## Calculated band gaps for crystals of space group I-4

This table holds calculated band gaps for 12 crystals of space group I-4. The method is RPBE, and the program is SIESTA. Before these calculations, the structures had been relaxed with PBEsol. Unlike the other columns, the mean atomic mass is taken from the formula alone.

```
crystal     mean atomic mass (u)  band gap (eV)
Zr2SiGeO8                   34.3          4.104
LiLaW2O8                    53.5          4.077
Ca2WMoO8                    40.7          3.550
Ga5SbP4                     59.4          1.510
Al5SbP4                     38.1          1.455
ZrSiGePbO8                  43.9          1.362
Ga2CdTe4                   108.9          1.350
LiLaW2S8                    64.2          0.919
CdCu2SiSe4                  72.9          0.773
In5SbP4                     82.0          0.651
LiLaW2Se8                   95.4          0.444
SiGePb2O8                   53.6          0.000
```

Crystals with a higher mean atomic mass mostly have a smaller band gap. SiGePb2O8 and Ga2CdTe4 are one counterexample. The mean atomic mass of Ga2CdTe4 (108.9 u) is higher than that of SiGePb2O8 (53.6 u), but the band gap of Ga2CdTe4 (1.350 eV) is larger than that of SiGePb2O8 (0.000 eV). LiLaW2O8 and Al5SbP4 also break the tendency. LiLaW2O8 has the higher mean atomic mass of the two, 53.5 u against 38.1 u, while its band gap of 4.077 eV is larger than the 1.455 eV of Al5SbP4. LiLaW2O8 (mean atomic mass 53.5 u) and SiGePb2O8 (mean atomic mass 53.6 u) are nearly level in mean atomic mass. In band gap they differ clearly, 4.077 eV against 0.000 eV. In LiLaW2O8 4.077 eV, LiLaW2S8 0.919 eV, LiLaW2Se8 0.444 eV, one element moves down its group and the band gap decreases step by step. If we group by whether the crystals contain oxygen, the 5 that do average 2.619 eV in band gap, and the others 1.015 eV.

RPBE usually gives band gaps smaller than the measured values.